This table covers 9 point defects in crystals that contain tellurium. Its columns show the substitution energy and distance to the site's neighbours. Each value is the result of a calculation with SevenNet-l3i5, done in SevenNet 0.13.0.

```
crystal	crystal structure	defect	substitution energy (eV)	mean distance to neighbours (Å)
Bi3SbTe3Se3	–	Ti-doped, sheet, cell of 20 atoms	-1.6	2.76
PbTe	rock salt	Br-doped, cell of 32 atoms	-0.7	3.35
GaCuHg2Te4	I-4	Zn-doped, cell of 40 atoms	-0.5	2.69
InAuTe2	R3m	Br-doped, cell of 28 atoms	-0.1	3.27
Zn2TeS	R3m	Cl-doped, cell of 28 atoms	-0.1	2.86
In2Bi2Sb2Te9	–	Sn-doped, sheet, cell of 30 atoms	0.0	3.17
Cd3Hg2Te5	R3m	In-doped, cell of 30 atoms	0.3	2.89
MgTe2	Pa-3	As-doped, cell of 24 atoms	0.8	2.72
Mo2TeSe2S	–	Sn-doped, sheet, cell of 36 atoms	0.9	2.87
```

At the top for substitution energy stands Sn-doped Mo2TeSe2S, with 0.9 eV. At the bottom stands Ti-doped Bi3SbTe3Se3, with -1.6 eV. There is no obvious pattern between the distance to the site's neighbours and the substitution energy in these data. All defects here carry no charge. Their energies assume that atoms are exchanged with the pure elements.